11 point defects in crystals that contain antimony listed. Their outward shift of the neighbours and maximum shift of a host atom were calculated with PBE+D3, run in CP2K 2026.2.

```
crystal	crystal structure	defect	mean outward shift of neighbours (Å)	max. shift of a host atom (Å)
BiSbTe3	–	Bi vacancy, sheet, cell of 19 atoms	0.229	2.43
B2SbAs	P-4m2	As vacancy, cell of 31 atoms	0.208	0.22
InSb3Te6	–	Te vacancy (site 1 of 6), sheet, cell of 19 atoms	0.119	0.25
Sb2Te2S	P1	Te-on-Sb antisite (site 3 of 6), cell of 30 atoms	0.051	0.19
BiSb3Te6	R3m	Sb vacancy (site 1 of 3), cell of 29 atoms	-0.033	0.18
Sb2Te3	R-3m	Sb-on-Te antisite (6-fold site), +2% biaxial strain in the (0001) plane, cell of 35 atoms	-0.069	0.07
Bi3SbTe6	–	Te vacancy (site 5 of 6), sheet, cell of 19 atoms	-0.076	0.19
CaSb2	Cmcm	Ca vacancy, cell of 29 atoms	-0.104	0.19
Ag3SbS3	R3c	Sb vacancy, cell of 27 atoms	-0.147	0.24
GaSb	zinc blende	Ga-on-Sb antisite, cell of 32 atoms	-0.181	0.18
Al2GaInSb4	Pmm2	Sb vacancy (next to 2 Al and 2 In), cell of 31 atoms	-0.298	0.73
```

Outward shift of the neighbours shows no clear dependence on maximum shift of a host atom in these rows. The Bi vacancy in BiSbTe3 has the largest maximum shift of a host atom in the table, 2.43 Å. The Sb-on-Te antisite in Sb2Te3 has the smallest, 0.07 Å. 3 crystals contain bismuth. Their mean maximum shift of a host atom is 0.93 Å. The others average 0.26 Å.